## Crystals that contain strontium compared by Young's modulus and mean nearest-neighbour distance

The table lists the Young's modulus and mean nearest-neighbour distance of 13 crystals that contain strontium. All values were calculated with PET-OMat-S+D3(BJ) in UPET.

| crystal | Young's modulus (GPa) | mean nearest-neighbour distance (Å) |
|---|---|---|
| SrReH9 (P6_3/mmc) | 71.71 | 1.7707 |
| SrTiO3 (cubic perovskite) | 279.07 | 2.1202 |
| Sr6AlInN6 (P-6) | 94.76 | 2.2337 |
| Sr2P2CCl2 (C2/m) | 21.39 | 2.3658 |
| SrCaH4 (P4/mmm) | 76.98 | 2.3914 |
| SrCaH4 (P4/nmm) | 73.66 | 2.4060 |
| SrScGeH (P-6m2) | 75.56 | 2.4317 |
| SrBiBrO2 (Cmcm) | 73.01 | 2.5025 |
| SrH2 (fluorite) | 67.81 | 2.5134 |
| SrTe2 (Pa-3) | 12.01 | 2.9583 |
| BaSr2AsP (P4mm) | 12.05 | 2.9660 |
| CsSrI2Cl (Pm) | 14.92 | 3.1483 |
| Cs5Sr2BiSb2 (I4mm) | 21.19 | 3.7217 |

- The Young's modulus is highest for SrTiO3, at 279.07 GPa, and lowest for SrTe2, at 12.01 GPa.
- The mean nearest-neighbour distance largely runs against the Young's modulus. Crystals with a higher Young's modulus mostly show a smaller mean nearest-neighbour distance.
- SrCaH4 (P4/mmm) and SrReH9 go against this trend. The Young's modulus of SrCaH4 (P4/mmm) is higher (76.98 GPa against 71.71 GPa). Yet its mean nearest-neighbour distance is larger: 2.3914 Å against 1.7707 Å.
- Sr2P2CCl2 and Cs5Sr2BiSb2 nearly match in Young's modulus: 21.39 GPa against 21.19 GPa. In mean nearest-neighbour distance they do not: 2.3658 Å against 3.7217 Å.